### Computed volume per atom and formation energy for crystals that contain oxygen

We calculated the volume per atom and formation energy of 15 crystals that contain oxygen. The method was SevenNet-0, and the runs were done in SevenNet.

```
crystal             volume per atom (Å³)  formation energy (eV/atom)
NaIO2F2 (Cmcm)                      16.3                     -1.4814
NaSn2BiO6 (P4mm)                    14.0                     -1.5042
CaPtO3 (Cmcm)                       11.8                     -1.6103
GeSnO4 (I4_1md)                     11.2                     -1.6322
SiGeSn2O8 (C2)                      17.7                     -1.8051
Hf2O (CdI2 type)                    15.0                     -1.8831
Mg5Cu2O7 (I4/mmm)                    9.6                     -2.0621
CaZnO2 (R-3m)                       12.0                     -2.1192
SiGeO4 (F-43m)                      19.1                     -2.1867
Ba2ZrPbO6 (P4/mmm)                  15.9                     -2.4983
GdGaO3 (R3c)                        11.8                     -2.6700
SrZr2PbO6 (P4/mmm)                  14.8                     -2.8161
TiSiO4 (P6_3)                       20.9                     -2.9599
BaSrZrTiO6 (I-4)                    13.8                     -3.1985
LuTaO4 (C2/c)                       12.0                     -3.3215
```

Put the volume per atom next to the formation energy. No clear pattern shows up in this set. The volume per atom of NaSn2BiO6 is 14.0 Å³. That of BaSrZrTiO6 is 13.8 Å³, nearly the same. But their formation energy values, -1.5042 eV/atom and -3.1985 eV/atom, are clearly apart.